**Calculated substitution energy and gap between filled and empty levels of carbon-doped crystals**

For 10 carbon-doped crystals, the substitution energy and gap between filled and empty levels were calculated with r2SCAN+rVV10, using the unnamed code, and are collected in the table.

| crystal | crystal structure | defect | substitution energy (eV) | gap between filled and empty levels (eV) |
|---|---|---|---|---|
| SiO2 | P4_2/mnm | C-doped, cell of 48 atoms | 9.245 | 3.426 |
| ZrSiO4 | I4_1/amd | C-doped, cell of 36 atoms | 8.898 | 1.797 |
| SnS2 | Fd-3m | C-doped, cell of 24 atoms | 5.505 | 0.511 |
| BaLiP | P-62m | C-doped, cell of 27 atoms | 5.207 | 0.570 |
| BN | P-6m2 | C-doped, cell of 48 atoms | 4.389 | 1.045 |
| GaSb | zinc blende | C-doped, cell of 32 atoms | 4.246 | 0.000 |
| Cu2ZnSnSe4 | I-42m | C-doped, cell of 32 atoms | 3.954 | 0.000 |
| GeSe | Pnma | C-doped, cell of 32 atoms | 3.903 | 0.898 |
| ZrP2S6 | P4_2/m | C-doped, cell of 36 atoms | 2.744 | 0.000 |
| AlGa5P3N3 | P3m1 | C-doped, cell of 48 atoms | 1.337 | 0.000 |

In general, the gap between filled and empty levels is larger where the substitution energy is higher. One exception is given by C-doped SnS2 and C-doped BN, with values of substitution energy of 5.505 eV and 4.389 eV and values of gap between filled and empty levels of 0.511 eV and 1.045 eV. Here the crystal with the higher substitution energy, C-doped SnS2, has the smaller gap between filled and empty levels. A second departure is seen between C-doped GaSb and C-doped GeSe. The substitution energy is higher for C-doped GaSb (4.246 eV) than for C-doped GeSe (3.903 eV), whereas the gap between filled and empty levels is smaller for C-doped GaSb (0.000 eV) than for C-doped GeSe (0.898 eV). The defect energies refer to the pure elements as the source and sink of exchanged atoms. The defects are neutral.